The table below lists the formation energy and Debye temperature of 10 crystals that contain aluminium, calculated with LDA in CP2K.

```
crystal            formation energy (eV/atom)  elastic Debye temperature (K)
Al3PN2 (Imm2)                          −1.199                         749.90
Al3As2P (Imm2)                         −0.542                         434.75
ZrTiAl6 (P4/nmm)                       −0.486                         631.20
Al2GaSb2As (Imm2)                      −0.241                         307.38
YAlO3 (Imma)                           −3.711                         690.66
Al3P2N (P3m1)                          −0.711                         584.66
Al2InAs2P (I-4m2)                      −0.419                         352.61
AlIn2As3 (P3m1)                        −0.284                         279.73
AlGaCuAgTe4 (I-4)                      −0.260                         215.23
Al2GaAs2P (P3m1)                       −0.480                         407.39
```

Among these crystals, the highest Debye temperature belongs to Al3PN2, at 749.90 K, and the lowest to AlGaCuAgTe4, at 215.23 K. Crystals with a higher Debye temperature mostly have a lower formation energy. For Al3PN2 and YAlO3, the tendency is reversed. Although Al3PN2 has the higher Debye temperature (749.90 K against 690.66 K), its formation energy of −1.199 eV/atom is higher than that of YAlO3, −3.711 eV/atom. Averaged over the 3 crystals that contain gallium, the Debye temperature is 310.00 K, compared with 531.93 K for the rest.